### Point defects in crystals that contain tantalum: distance to the site's neighbours, change in volume per atom and density of states near the Fermi level

For 11 point defects in crystals that contain tantalum, distance to the site's neighbours, change in volume per atom and density of states near the Fermi level were computed. The method was r2SCAN, and the program was VASP. The table shows the results.

\begin{tabular}{lrrrrr}
\hline
crystal & crystal structure & defect & mean distance to neighbours (Å) & change in volume (\%) & DOS within 0.4 eV of the Fermi level (states/eV per atom) \\
\hline
TaW & Cmmm & 6.25\% Mo & 2.7921 & -0.03 & 0.69 \\
TiTaSi4 & F222 & 16.7\% Sc & 2.7170 & 0.97 & 0.26 \\
Ta2Cu3 & I4/mmm & Ni-doped, cell of 25 atoms & 2.6486 & -0.36 & 0.76 \\
Hf4TaC5 & I4/m & 5\% Cl & 2.5349 & 2.29 & 0.17 \\
ScTaC2 & Pmmn & 25\% B & 2.3233 & 2.77 & 0.26 \\
Zr2TaC & P6\_3/mmc & 25\% O & 2.3081 & -0.91 & 0.76 \\
TaC & rock salt & Na-doped, cell of 54 atoms & 2.3035 & 0.23 & 0.26 \\
TaMoN2 & Pmm2 & 6.25\% O & 2.2712 & 0.51 & 0.40 \\
Ta2NbN3 & Amm2 & 16.7\% O & 2.2512 & 0.49 & 0.27 \\
TaMoC2 & Imm2 & 12.5\% W & 2.2060 & -0.64 & 0.47 \\
ZrTaPb2O6 & P4/mmm & 4.17\% N & 2.0052 & -0.07 & 0.35 \\
\hline
\end{tabular}

Sorted by density of states near the Fermi level, the crystals show a mostly falling change in volume per atom. A crystal with a higher density of states near the Fermi level usually has a smaller change in volume per atom. TaMoN2 with 6.25% O does not follow this. Its density of states near the Fermi level is higher than that of Na-doped TaC, 0.40 states/eV per atom against 0.26 states/eV per atom. Yet its change in volume per atom is larger: 0.51 % against 0.23 %.